In this experiment 17 films with (100) faces were calculated with HSE06 in VASP 6.6.1, and their ionisation energy and minimum direct gap are set out below. The structures used here come from an earlier relaxation carried out with PBEsol.

| crystal | crystal structure | film | ionisation energy (eV) | minimum direct gap (eV) |
|---|---|---|---|---|
| In2Te5(100) | I4/m | 12.0 Å | 5.88 | 1.8 |
| Ga2InSb3(100) | Imm2 | 8.8 Å | 4.91 | 1.3 |
| TiSiO4(100) | Cmmm | 15.6 Å | 8.63 | 2.5 |
| MgGeO3(100) | C2/m | 18.5 Å | 9.21 | 4.7 |
| Al3SbAs2(100) | Imm2 | 4.1 Å | 5.92 | 2.6 |
| LaTeF(100) | P4/nmm | 10.6 Å | 4.63 | 2.0 |
| ZrTiO4(100) | Pmn2_1 | 5.8 Å | 8.63 | 5.7 |
| GaIn4As4P(100) | I-4m2 | 8.4 Å | 5.32 | 1.6 |
| AlIn2As3(100) | Imm2 | 8.4 Å | 5.47 | 1.9 |
| AlGa4As5(100) | I-4 | 18.0 Å | 4.74 | 1.6 |
| LiGaO2(100) | Pna2_1 | 5.4 Å | 7.13 | 5.0 |
| MgZnO2(100) | Pmmn | 9.0 Å | 5.87 | 2.4 |
| In3SbAsP(100) | Imm2 | 10.9 Å | 5.03 | 1.2 |
| Al3AsP2(100) | Imm2 | 3.9 Å | 6.41 | 3.1 |
| GePbSeS(100) | Pmn2_1 | 10.2 Å | 4.62 | 1.2 |
| Te5Se(100) | C2 | 17.6 Å | 5.29 | 1.0 |
| ThZrAg2P2O2(100) | – | 8 Å, Zr at the surface | 4.15 | 0.8 |

The ionisation energy ranges from 4.15 eV for ThZrAg2P2O2(100) to 9.21 eV for MgGeO3(100). The minimum direct gap and the ionisation energy broadly go together: crystals whose minimum direct gap is larger mostly have a higher ionisation energy. An exception is LaTeF(100): its minimum direct gap is larger than that of Te5Se(100) (2.0 eV against 1.0 eV), yet its ionisation energy is lower (4.63 eV against 5.29 eV). Averaged over the 6 crystals that contain oxygen, the ionisation energy is 7.27 eV, against 5.29 eV for the others.